### Worked example: volume per atom, formation energy and minimum direct gap of crystals of space group Cm

Using VASP at the PBEsol level, we computed the volume per atom, formation energy and minimum direct gap of 11 crystals of space group Cm. The table collects these results. Unlike the other values, the mean atomic mass needs no calculation beyond the formula. Keep in mind that these calculations say nothing about whether every one of these crystals can actually be made. Some are known only from calculations.

```
crystal        volume per atom (Å³)  formation energy (eV/atom)  mean atomic mass (u)  minimum direct gap (eV)
Sc4Al3N7                      10.07                     -1.6787                    26                      1.2
HfAl4Si2GeO14                 10.84                     -2.8743                    29                      3.9
CaNbVO6                       12.84                     -2.8078                    31                      2.6
Sc4InBN6                      11.27                     -1.2163                    32                      1.5
GaIn2B3N6                      9.51                     -0.3223                    35                      1.4
Mg5Se2S3                      23.91                     -1.3291                    38                      2.7
Al3BiO6                       11.45                     -2.4113                    39                      0.4
AlGa2As3N6                    13.35                     -0.1782                    40                      1.2
Y2Sc2GaN5                     12.33                     -1.5160                    41                      1.1
Mg2Cd2SeS3                    24.54                     -0.9748                    56                      1.8
AlGa5Sb6                      28.68                     -0.1179                    92                      0.2
```

In most cases, the crystal with the higher mean atomic mass also has the larger volume per atom. A counterexample is found in Y2Sc2GaN5 and Mg5Se2S3: 41 u against 38 u in mean atomic mass, so Y2Sc2GaN5 has the higher mean atomic mass, but 12.33 Å³ against 23.91 Å³ in volume per atom, so its volume per atom is smaller. One more exception: the mean atomic mass is higher for GaIn2B3N6 (35 u) than for HfAl4Si2GeO14 (29 u), but the volume per atom of GaIn2B3N6, 9.51 Å³, is smaller than the 10.84 Å³ found for HfAl4Si2GeO14.